Below are the volume per atom, shear modulus and Debye temperature of 11 crystals that contain iron, as calculated using PET-OMat-S in UPET 0.3.1.

| crystal | volume per atom (Å³) | shear modulus (GPa) | elastic Debye temperature (K) |
|---|---|---|---|
| AlFeO3 (R32) | 9.64 | 107.4 | 760.9 |
| FeRu (Fd-3m) | 12.91 | 100.4 | 442.5 |
| Fe5Ni3Pt2 (P4/mmm) | 12.23 | 97.6 | 419.3 |
| FeNi6Pd (P4/mmm) | 11.49 | 86.3 | 449.2 |
| ZnFe3C (Pm-3m) | 10.64 | 86.0 | 506.1 |
| MnFeCo9Pt (P3m1) | 11.55 | 78.5 | 410.5 |
| FeTeSe (Pmn2_1) | 18.90 | 74.4 | 386.0 |
| Fe2Ni2Mo (C2/m) | 12.04 | 67.0 | 398.7 |
| Al3Fe2Ni3 (Amm2) | 11.83 | 64.0 | 461.0 |
| MgFePd (Imma) | 15.91 | 44.3 | 345.8 |
| Ta4FeS8 (F-43m) | 19.38 | 23.6 | 232.4 |

Of the crystals listed, AlFeO3 has the highest Debye temperature (760.9 K) and Ta4FeS8 the lowest (232.4 K). Crystals whose volume per atom is larger mostly show a lower Debye temperature. Compare FeRu with MnFeCo9Pt: volume per atom 12.91 Å³ against 11.55 Å³, Debye temperature 442.5 K against 410.5 K. Here the larger volume per atom comes with a higher Debye temperature, contrary to the tendency.